# Mean nearest-neighbour distance and formation energy across crystals that contain iron, calculated values

The mean nearest-neighbour distance and formation energy of 10 crystals that contain iron are tabulated below. I obtained them from calculations with PBEsol, carried out in GPAW 26.7.0. Unlike the calculated columns, the mean atomic mass needs nothing beyond the formula.

| crystal | mean nearest-neighbour distance (Å) | mean atomic mass (u) | formation energy (eV/atom) |
|---|---|---|---|
| MnFe6Ge (P4/mmm) | 2.4211 | 57.83 | -0.0384 |
| AlFeCo3Pd3 (P-4m2) | 2.5754 | 72.36 | -0.1478 |
| MnFeCoGe (F-43m) | 2.4446 | 60.59 | -0.2044 |
| Be2Fe (P6_3/mmc) | 2.1652 | 24.62 | -0.2802 |
| FeNiB2 (Pmn2_1) | 1.9614 | 34.04 | -0.3946 |
| CrFeB2 (Pmc2_1) | 1.9529 | 32.37 | -0.4642 |
| FeNiSi2 (Pmn2_1) | 2.2684 | 42.68 | -0.5663 |
| NbFeB (P-62m) | 2.2561 | 53.19 | -0.6394 |
| FeCl2 (Pnn2) | 2.4005 | 42.25 | -0.6836 |
| K3FeF6 (Fm-3m) | 2.2291 | 28.71 | -2.5541 |

Crystals with a larger mean nearest-neighbour distance tend to have a higher mean atomic mass as well, though not in every case. One exception is Be2Fe: its mean nearest-neighbour distance is larger than that of CrFeB2 (2.1652 Å against 1.9529 Å), yet its mean atomic mass is lower (24.62 u against 32.37 u).